# Density and density of states near the Fermi level for a set of crystals that contain tungsten

Below are 8 crystals that contain tungsten with their density and density of states near the Fermi level, as calculated using Quantum ESPRESSO 7.5 with vdW-DF3-opt1.

```json
[
  {"crystal": "RuW (Pmma)", "density (g/cm³)": 16.13, "DOS within 0.2 eV of the Fermi level (states/eV per atom)": 1.05},
  {"crystal": "CoW (Pmma)", "density (g/cm³)": 15.81, "DOS within 0.2 eV of the Fermi level (states/eV per atom)": 0.83},
  {"crystal": "NiW (Pmma)", "density (g/cm³)": 15.51, "DOS within 0.2 eV of the Fermi level (states/eV per atom)": 0.75},
  {"crystal": "IrW (Pmma)", "density (g/cm³)": 21.02, "DOS within 0.2 eV of the Fermi level (states/eV per atom)": 0.63},
  {"crystal": "CuW (Pmma)", "density (g/cm³)": 15.05, "DOS within 0.2 eV of the Fermi level (states/eV per atom)": 0.60},
  {"crystal": "VW2 (I4/mmm)", "density (g/cm³)": 15.69, "DOS within 0.2 eV of the Fermi level (states/eV per atom)": 0.43},
  {"crystal": "TaW2Ge6 (C222)", "density (g/cm³)": 11.82, "DOS within 0.2 eV of the Fermi level (states/eV per atom)": 0.38},
  {"crystal": "WSi2 (Fddd)", "density (g/cm³)": 9.83, "DOS within 0.2 eV of the Fermi level (states/eV per atom)": 0.33}
]
```

Density and density of states near the Fermi level tend to rise together here, with some exceptions. Compare IrW with CoW. The density of IrW is higher (21.02 g/cm³ against 15.81 g/cm³), yet its density of states near the Fermi level (0.63 states/eV per atom) is lower than that of CoW (0.83 states/eV per atom).